Point defects in crystals that contain aluminium: substitution energy, distance to the site's neighbours and change in volume per atom

Substitution energy, distance to the site's neighbours and change in volume per atom of 12 point defects in crystals that contain aluminium, from PET-OMat-S+D3(BJ) calculations in UPET 0.3.1.

\begin{tabular}{lrrrrr}
\hline
crystal & crystal structure & defect & substitution energy (eV) & mean distance to neighbours (Å) & change in volume (\%) \\
\hline
CaAl2O4 & P2\_1/m & Sn-doped, cell of 28 atoms & 6.11 & 2.165 & 5.3 \\
AlBP2 & P3m1 & Ge-doped, cell of 36 atoms & -0.07 & 2.387 & 3.2 \\
Al3InO6 & R3 & Pb-doped, cell of 40 atoms & 2.90 & 2.337 & 1.4 \\
AlGa2InAs4 & R3m & Hg-doped, cell of 48 atoms & 1.27 & 2.619 & 0.8 \\
Mn4Al11 & P-1 & Ti-doped, cell of 30 atoms & 0.27 & 2.674 & 2.1 \\
LuAl2BiO6 & R3 & Sc-doped, cell of 40 atoms & -5.43 & 2.201 & -1.4 \\
YScAl2N4 & P2/m & Si-doped, cell of 32 atoms & 1.91 & 2.058 & -0.9 \\
AlGa5As6 & P3m1 & Zn-doped, cell of 36 atoms & 0.51 & 2.439 & -0.2 \\
AlGa2SbAs2 & Cm & Ge-doped, cell of 36 atoms & 0.36 & 2.442 & -1.2 \\
AlN & wurtzite & Sb-doped, cell of 72 atoms & 6.17 & 2.021 & 1.0 \\
Al3GaB2N6 & Cm & Zn-doped, cell of 36 atoms & 3.78 & 1.978 & 1.0 \\
LaAlO3 & Imma & Bi-doped, cell of 40 atoms & 6.30 & 2.686 & 0.0 \\
\hline
\end{tabular}

No clear link between substitution energy and distance to the site's neighbours appears here. Bi-doped LaAlO3 tops the table in substitution energy with 6.30 eV, and Sc-doped LuAl2BiO6 comes last with −5.43 eV. Neutral defects only, with energies taken relative to the pure elements as the source and sink of atoms.